## Table of films with (001) faces with electron affinity, minimum direct gap and mean nearest-neighbour distance

Here are 8 films with (001) faces with their electron affinity, minimum direct gap and mean nearest-neighbour distance. These values come from r2SCAN calculations run in VASP.

```
crystal       crystal structure    film  electron affinity (eV)  minimum direct gap (eV)  mean nearest-neighbour distance (Å)
SnO2(001)              P4_2/mnm   8.0 Å                     5.6                    1.067                                 2.00
Sr2PdO3(001)               Immm   6.4 Å                     2.4                    0.756                                 2.21
BaCeO3(001)                Pnma   6.2 Å                     2.7                    2.404                                 2.24
RhAsTe(001)               P2_13  15.4 Å                     4.8                    0.394                                 2.51
CaCl2(001)                 Pnnm   6.2 Å                     1.4                    5.535                                 2.64
KHgSe(001)                 C2/m   7.2 Å                     2.3                    1.380                                 2.94
SrS(001)              rock salt  14.9 Å                     1.8                    2.917                                 3.00
YbTe(001)             rock salt  15.6 Å                     2.9                    1.930                                 3.11
```

As a rough rule, crystals with a larger electron affinity here tend to have a smaller minimum direct gap, though not in every case. Compare BaCeO3(001) with KHgSe(001). Although BaCeO3(001) has the larger electron affinity, 2.7 eV against 2.3 eV, its minimum direct gap of 2.404 eV is larger than that of KHgSe(001), 1.380 eV. In this set, SnO2(001) has the largest electron affinity, 5.6 eV, and CaCl2(001) the smallest, 1.4 eV.